We calculate density of states near the Fermi level, surface energy and work function for 16 films that contain copper with PBEsol, running Quantum ESPRESSO, and list the results below.

```
crystal        crystal structure    film  DOS within 0.2 eV of the Fermi level (states/eV per atom)  surface energy (J/m²)  work function (eV)
Ni2Cu3(001)                 C2/m   3.9 Å                                                      1.941                    2.7                4.71
TiNbCu2(100)                P2/m   4.8 Å                                                      1.369                    2.4                4.14
Zr2Cu(110)                I4/mmm   6.8 Å                                                      1.360                    1.9                3.91
NiCu(001)                   C2/m  12.7 Å                                                      1.134                    2.2                4.69
ScCu(010)                   Cmcm   9.9 Å                                                      0.908                    1.3                3.55
Cu2GeSe4(101)              I-42m   4.8 Å                                                      0.892                    0.4                5.63
LaCuGe(11-20)           P6_3/mmc   6.4 Å                                                      0.856                    1.4                3.64
FeCu(11-20)                 R-3m   8.7 Å                                                      0.797                    2.3                4.36
MnCu2Sn(100)                Ama2   6.4 Å                                                      0.779                    1.2                4.50
MnCuAs(100)               P4/nmm   3.5 Å                                                      0.717                    1.1                4.32
Al2CuRh(110)              P4/mmm   4.2 Å                                                      0.585                    1.7                4.82
HfCuGe(001)               I4/mmm  13.3 Å                                                      0.441                    2.0                3.47
Al4CuRh(100)                I422  12.0 Å                                                      0.433                    1.7                4.32
AlCu(10-10)                 R-3m   5.6 Å                                                      0.341                    1.2                4.46
Cu3Sn(100)                  Pmmn   8.5 Å                                                      0.315                    1.1                4.69
CuAg(11-20)                 P3m1   6.9 Å                                                      0.290                    1.3                4.39
```

Among these crystals, Cu2GeSe4(101) shows the largest work function (5.63 eV), while HfCuGe(001) shows the smallest (3.47 eV). The surface energy does not follow the work function in any clear way here. The work function hardly separates Ni2Cu3(001) (4.71 eV) from Cu3Sn(100) (4.69 eV). The surface energy does, with 2.7 J/m² against 1.1 J/m².